# Surface energy and density of states near the Fermi level for a set of films that contain scandium

In the table below, 6 films that contain scandium are listed together with their surface energy and density of states near the Fermi level, which were calculated with PBE using FLEUR.

| crystal | crystal structure | film | surface energy (J/m²) | DOS within 0.2 eV of the Fermi level (states/eV per atom) |
|---|---|---|---|---|
| ScP(001) | rock salt | 15.9 Å | 0.7 | 0.118 |
| ScGe(010) | Cmcm | 5.1 Å | 1.0 | 0.799 |
| ScHfRu2(110) | P4/mmm | 9.1 Å | 2.2 | 0.916 |
| ScSb(001) | rock salt | 17.7 Å | 0.5 | 0.158 |
| ScRu(110) | CsCl type | 9.1 Å | 1.9 | 0.994 |
| ScAuGe(100) | P4/nmm | 11.9 Å | 0.7 | 0.533 |

For most entries, a higher density of states near the Fermi level is accompanied by a higher surface energy. An exception is found in ScSb(001) and ScP(001): ScSb(001) has the higher density of states near the Fermi level of the two (0.158 states/eV per atom against 0.118 states/eV per atom), yet its surface energy is lower than that of ScP(001) (0.5 J/m² against 0.7 J/m²). Of the crystals listed, ScRu(110) has the highest density of states near the Fermi level, at 0.994 states/eV per atom, and ScP(001) the lowest, at 0.118 states/eV per atom.